Crystals of four elements: density and degree of spin polarisation near the Fermi level

Here are 11 crystals of four elements with their density and degree of spin polarisation near the Fermi level. Every value comes from a vdW-DF-C09 calculation in SIESTA.

| crystal | structure | density (g/cm³) | degree of spin polarisation (%) |
|---|---|---|---|
| Ba2TaRuO6 | Fm-3m | 8.245 | 58.0 |
| FeCoNiPt | Pmm2 | 12.769 | 59.7 |
| VBrClO | Imm2 | 4.018 | 99.9 |
| CaFeCO2 | P4/mmm | 4.277 | 8.3 |
| Ba2ZrRuO6 | P4/mmm | 6.816 | 3.4 |
| SrFeCO2 | P4/mmm | 5.400 | 4.3 |
| BaFeCO2 | P4/mmm | 6.339 | 3.8 |
| BaMnIrAs2 | I-4m2 | 8.627 | 2.9 |
| Co2NiPd3Si3 | Pm | 8.499 | 20.0 |
| VWTe2Se2 | P-6m2 | 8.063 | 22.4 |
| TiFeBi2O6 | R-3 | 8.459 | 94.9 |

In this table, degree of spin polarisation near the Fermi level and density show no clear relation. Split the table: the 3 crystals that contain carbon average 5.5 % in degree of spin polarisation near the Fermi level, the remaining ones 45.1 %.